Listed below are 9 films with (0001) faces with their mean nearest-neighbour distance and surface energy. All values were computed with SevenNet-l3i5+D3(BJ) using SevenNet.

| crystal | crystal structure | film | mean nearest-neighbour distance (Å) | surface energy (J/m²) |
|---|---|---|---|---|
| BeF2(0001) | P3_121 | 8.8 Å | 1.508 | 0.9 |
| Ga2O3(0001) | R-3c | 6.7 Å | 1.876 | 1.1 |
| AlGaO3(0001) | R-3 | 8.9 Å | 1.861 | 1.3 |
| GaInO3(0001) | R-3 | 4.7 Å | 2.013 | 1.4 |
| Y2O3(0001) | R-3c | 7.5 Å | 2.168 | 1.6 |
| Al2O3(0001) | R-3c | 8.7 Å | 1.797 | 2.0 |
| Ge3N4(0001) | P6_3/m | 6.2 Å | 1.789 | 2.2 |
| SiO2(0001) | P3_221 | 9.1 Å | 1.596 | 2.4 |
| Si3N4(0001) | P6_3/m | 7.3 Å | 1.677 | 3.1 |

At the two ends of the range in mean nearest-neighbour distance stand Y2O3(0001), with 2.168 Å, and BeF2(0001), with 1.508 Å. Sorting by surface energy gives no consistent order in mean nearest-neighbour distance.